Ran 6 films with (001) faces in LAMMPS with rigid-ion Morse. The table lists the resulting surface energy and mean nearest-neighbour distance.

```json
[
  {"crystal": "TiO2(001)", "crystal structure": "Pbcn", "film": "4.9 Å", "surface energy (J/m²)": 1.55, "mean nearest-neighbour distance (Å)": 1.827},
  {"crystal": "NiO(001)", "crystal structure": "rock salt", "film": "4.2 Å", "surface energy (J/m²)": 1.10, "mean nearest-neighbour distance (Å)": 2.095},
  {"crystal": "Ba2SnO4(001)", "crystal structure": "I4/mmm", "film": "13.2 Å", "surface energy (J/m²)": 0.62, "mean nearest-neighbour distance (Å)": 2.269},
  {"crystal": "ZnSn2O5(001)", "crystal structure": "Cmcm", "film": "15.6 Å", "surface energy (J/m²)": 2.00, "mean nearest-neighbour distance (Å)": 1.965},
  {"crystal": "Mg2ZnO3(001)", "crystal structure": "Immm", "film": "18.1 Å", "surface energy (J/m²)": 1.99, "mean nearest-neighbour distance (Å)": 2.075},
  {"crystal": "Al2O3(001)", "crystal structure": "C2/m", "film": "21.7 Å", "surface energy (J/m²)": 2.48, "mean nearest-neighbour distance (Å)": 1.728}
]
```

For surface energy, Al2O3(001) is at the top with 2.48 J/m² and Ba2SnO4(001) at the bottom with 0.62 J/m². Mean nearest-neighbour distance and surface energy tend to move in opposite directions here. There are exceptions. Compare ZnSn2O5(001) and TiO2(001). ZnSn2O5(001) has the larger mean nearest-neighbour distance, 1.965 Å against 1.827 Å. But its surface energy is higher, 2.00 J/m² against 1.55 J/m².